# Calculated mean nearest-neighbour distance and work function of films with (100) faces

Listed here are 12 films with (100) faces with their mean nearest-neighbour distance and work function. The values come from calculations with LDA, run in CP2K 2026.2.

```
crystal         crystal structure                     film  mean nearest-neighbour distance (Å)  work function (eV)
Mn3BP2(100)                     –    8 Å, B at the surface                                 2.13                 4.7
NiSn(100)                    Pnma                    8.8 Å                                 2.46                 4.7
ZrTiSi2(100)               Pmn2_1                    5.6 Å                                 2.46                 4.1
CoNi2Si6(100)                Immm                    5.7 Å                                 2.28                 5.1
InSb(100)                       –  12 Å, Sb at the surface                                 3.00                 4.6
Ti4CN(100)                  I-4m2                    4.2 Å                                 2.04                 3.7
In5Bi3P2(100)                   –   12 Å, P at the surface                                 2.78                 4.5
CuAg2Sn(100)               Pmn2_1                    4.6 Å                                 2.71                 4.7
Zr5Ga9Si6(100)                  –  10 Å, Si at the surface                                 2.66                 4.6
In5Bi3As2(100)                  –  12 Å, As at the surface                                 2.84                 4.4
TiSi2(100)                   Fddd                    5.9 Å                                 2.43                 3.9
MnP(100)                        –    8 Å, P at the surface                                 2.25                 4.9
```

Of the crystals listed, CoNi2Si6(100) has the largest work function, 5.1 eV, and Ti4CN(100) the smallest, 3.7 eV. In this set, the mean nearest-neighbour distance does not follow the work function in any recognizable way. Averaged over the 3 crystals that contain titanium, the work function is 3.9 eV, against 4.7 eV for the rest.